### Densities of crystals that contain vanadium

SevenNet calculations with SevenNet-0 provided the densities of the 17 crystals that contain vanadium in the table. Unlike the other columns, the mean atomic mass is obtained directly from the formula and not from the calculations. Such results leave open whether every crystal listed can be synthesized. Several are hypothetical structures.

| crystal | structure | density (g/cm³) | mean atomic mass (u) |
|---|---|---|---|
| MgV2O6 | C2/m | 2.9 | 24.7 |
| VAlO3 | R-3 | 4.3 | 25.2 |
| TiVO4 | C2/c | 4.3 | 27.1 |
| Ti3VC4 | Pm-3m | 5.1 | 30.3 |
| ZrTiV2O8 | C222 | 4.1 | 30.7 |
| VC | rock salt | 5.8 | 31.5 |
| K2NbVO6 | P4/mmm | 4.2 | 31.8 |
| TaNbV2O10 | Pm | 4.7 | 38.3 |
| V2N | P-31m | 6.1 | 38.6 |
| LaVO3 | Pnma | 6.2 | 47.6 |
| Hf2TiVO8 | P2/m | 6.9 | 48.6 |
| NbVP2 | Imm2 | 5.8 | 51.4 |
| NbVIr2O8 | Pmmm | 8.1 | 54.7 |
| Hf3VO8 | P-4m2 | 9.1 | 59.5 |
| VWSi2Ge2 | P4/mmm | 8.6 | 72.7 |
| Ta2VC3 | C2/c | 11.7 | 74.8 |
| SrVBi2 | I4/mmm | 7.7 | 139.1 |

Of the crystals listed, Ta2VC3 has the highest density (11.7 g/cm³) and MgV2O6 the lowest (2.9 g/cm³). A higher mean atomic mass tends to accompany a higher density, though not in every case. Contrary to this tendency, the density of K2NbVO6 (4.2 g/cm³) is lower than that of Ti3VC4 (5.1 g/cm³), even though the mean atomic mass of K2NbVO6 (31.8 u) is higher than that of Ti3VC4 (30.3 u). Density is the ratio of mean atomic mass to volume per atom, so the larger volume per atom of K2NbVO6 (12.49 Å³, against 9.89 Å³ for Ti3VC4) makes it the less dense crystal in spite of its heavier atoms. The tendency is also not followed by SrVBi2 relative to Hf3VO8: with a higher mean atomic mass (139.1 u as opposed to 59.5 u), SrVBi2 has a lower density (7.7 g/cm³ as opposed to 9.1 g/cm³). Hf3VO8 has the lighter atoms, yet SrVBi2 is less dense. The reason is the larger volume per atom of SrVBi2, 29.93 Å³ as against 10.85 Å³.